Using VASP, the maximum gap near the Fermi level and substitution energy of 10 aluminium-doped crystals were calculated with PBEsol. The results are tabulated below.

| crystal | crystal structure | defect | max. gap near the Fermi level (eV) | substitution energy (eV) |
|---|---|---|---|---|
| Mg5ZnO6 | C2/m | Al-doped, cell of 24 atoms | 3.21 | 2.147 |
| Si7Ge5N16 | P1 | Al-doped, cell of 28 atoms | 3.62 | −0.773 |
| Y2ScInN4 | R3m | Al-doped, cell of 32 atoms | 0.68 | −1.854 |
| Mg3ZnO4 | Pm-3m | Al-doped, cell of 64 atoms | 2.05 | −1.836 |
| Si3N4 | P6_3/m | Al-doped, cell of 28 atoms | 4.14 | 1.533 |
| Mg3Zn2O5 | C2/m | Al-doped, cell of 30 atoms | 2.47 | −1.423 |
| Si2GeN4 | P2_1/m | Al-doped, cell of 28 atoms | 3.62 | −1.012 |
| Sc3InN4 | Pmmm | Al-doped, cell of 32 atoms | 0.55 | −2.592 |
| NaMnCl3 | R-3 | Al-doped, cell of 30 atoms | 1.73 | 0.113 |
| SnO2 | P4_2/mnm | Al-doped, cell of 24 atoms | 1.31 | −1.155 |

Of the listed crystals, Al-doped Mg5ZnO6 has the highest substitution energy, at 2.147 eV, and Al-doped Sc3InN4 the lowest, at −2.592 eV. In general, the substitution energy is higher where the maximum gap near the Fermi level is larger. An exception is seen for Al-doped Mg3ZnO4 and Al-doped SnO2: Al-doped Mg3ZnO4 has the larger maximum gap near the Fermi level of the two (2.05 eV against 1.31 eV), yet its substitution energy is lower (−1.836 eV against −1.155 eV). A second departure is seen between Al-doped Mg3Zn2O5 and Al-doped NaMnCl3. The maximum gap near the Fermi level is larger for Al-doped Mg3Zn2O5 (2.47 eV) than for Al-doped NaMnCl3 (1.73 eV), whereas the substitution energy is lower for Al-doped Mg3Zn2O5 (−1.423 eV) than for Al-doped NaMnCl3 (0.113 eV). The defect energies refer to the pure elements as the source and sink of exchanged atoms. The defects are neutral.